### Table of Fermi velocities for crystals that contain germanium

We calculated the Fermi velocities of 8 crystals that contain germanium. The method was PBE+SOC, and the program was VASP. The results are in the table. A prior relaxation with PBEsol supplied the crystal structures. No calculation was needed for the mean atomic mass. The formula fixed it.

```
crystal	structure	mean atomic mass (u)	mean Fermi velocity (×10⁵ m/s)
Si2GeC	R3m	35	7.95
SiGe	NiAs type	50	11.27
SiGe2	I4/mmm	58	11.98
SnGeSiC	Pmm2	58	8.33
GeSn2C	R3m	81	4.07
GeSn2C	Pmm2	81	7.35
WSiGe	I4mm	95	4.76
GePb2C	R3m	125	5.00
```

The highest Fermi velocity belonged to SiGe2. It came to 11.98 ×10⁵ m/s. The lowest belonged to GeSn2C (R3m), at 4.07 ×10⁵ m/s. We saw a tendency in the table. Where the mean atomic mass was higher, the Fermi velocity was mostly lower. An exception appeared with SiGe2. Its mean atomic mass of 58 u exceeded the 35 u of Si2GeC. Its Fermi velocity of 11.98 ×10⁵ m/s was nonetheless higher than that of Si2GeC, which was 7.95 ×10⁵ m/s. The 5 crystals that contain silicon had a mean Fermi velocity of 8.86 ×10⁵ m/s. The others averaged 5.47 ×10⁵ m/s.